Density of states near the Fermi level and work function for a set of single layers

This table summarizes density of states near the Fermi level and work function of 12 single layers, as computed at the LDA level with VASP.

| crystal | DOS within 0.2 eV of the Fermi level (states/eV per atom) | work function (eV) |
|---|---|---|
| TaIN | 0.49 | 3.8 |
| TiVP2S6 | 0.33 | 4.5 |
| ReSeS | 0.50 | 4.5 |
| ReMoTe4 | 0.36 | 4.6 |
| SiTe2 | 0.44 | 5.0 |
| FeS | 0.48 | 5.1 |
| In2GeTe3S | 0.29 | 5.2 |
| ZrTiSn2Te8 | 0.48 | 5.2 |
| ZrSn2Te6 | 0.34 | 5.3 |
| CuO | 0.65 | 5.5 |
| ZrTiSe4 | 0.21 | 5.6 |
| CuI2 | 1.13 | 5.7 |

Within this table, density of states near the Fermi level gives little indication of work function.